## Table of electron affinity and band gap for films that contain magnesium

The table lists electron affinity and band gap for 9 films that contain magnesium, calculated with PBE+D3 in CP2K. Structures were relaxed beforehand with PBE.

\begin{tabular}{lrrrr}
\hline
crystal & crystal structure & film & electron affinity (eV) & band gap (eV) \\
\hline
LiMgH3(11-20) & R3c & 9.9 Å & 2.46 & 3.129 \\
MgTe(10-10) & wurtzite & 12.0 Å & 3.65 & 2.334 \\
MgCdSe2(11-20) & P3m1 & 8.6 Å & 3.95 & 2.099 \\
MgZnO2(100) & Pmn2\_1 & 9.9 Å & 3.85 & 2.010 \\
MgZn3O4(11-20) & P3m1 & 4.9 Å & 4.05 & 1.879 \\
MgSnO2(100) & P4/nmm & 9.3 Å & 3.86 & 1.069 \\
Mg5CdO6(100) & C2/m & 13.9 Å & 3.51 & 1.024 \\
Mg2PBr(11-20) & R3m & 12.7 Å & 4.48 & 0.897 \\
Mg3Zn2O5(100) & C2/m & 8.7 Å & 4.10 & 0.000 \\
\hline
\end{tabular}

Crystals whose band gap is larger tend to have a smaller electron affinity. This does not hold for MgCdSe2(11-20) and Mg5CdO6(100). Although MgCdSe2(11-20) has the larger band gap (2.099 eV against 1.024 eV), its electron affinity of 3.95 eV is larger than the 3.51 eV of Mg5CdO6(100). Values of electron affinity run from 2.46 eV (LiMgH3(11-20)) up to 4.48 eV (Mg2PBr(11-20)).